## Films with (11-20) faces that contain sulfur: ionisation energy and band gap

We calculate the ionisation energy and band gap of 11 films with (11-20) faces that contain sulfur. We use SCAN and run the calculations in VASP. The table below shows the results. Before these calculations we relax all structures with PBEsol.

| crystal | crystal structure | film | ionisation energy (eV) | band gap (eV) |
|---|---|---|---|---|
| Pb2SeS(11-20) | P3m1 | 5.0 Å | 4.648 | 1.9 |
| SnPbTeS(11-20) | R3m | 8.6 Å | 4.648 | 1.0 |
| Sn2TeS(11-20) | R-3m | 4.3 Å | 4.952 | 1.3 |
| LaYS3(11-20) | P3m1 | 9.0 Å | 5.072 | 2.6 |
| Hg2SeS(11-20) | P3m1 | 8.5 Å | 5.729 | 1.0 |
| CdHgSeS(11-20) | R3m | 8.5 Å | 5.844 | 1.3 |
| Zn2Cd2TeS3(11-20) | – | 8 Å, Te at the surface | 6.078 | 2.6 |
| Cd5Se2S3(11-20) | R3m | 8.4 Å | 6.141 | 1.9 |
| Zn2Cd3Se2S3(11-20) | R3m | 8.1 Å | 6.162 | 2.2 |
| CdZnS2(11-20) | – | 8 Å, S at the surface | 6.406 | 2.6 |
| MgCdS2(11-20) | P3m1 | 8.2 Å | 6.658 | 3.0 |

The table shows a trend. The ionisation energy is usually higher in crystals whose band gap is larger. An exception is Pb2SeS(11-20) against Hg2SeS(11-20): Pb2SeS(11-20) has the larger band gap of the two (1.9 eV against 1.0 eV), yet its ionisation energy of 4.648 eV is lower than that of Hg2SeS(11-20) (5.729 eV). The mean ionisation energy is 6.215 eV for the 6 crystals that contain cadmium and 5.010 eV for all others.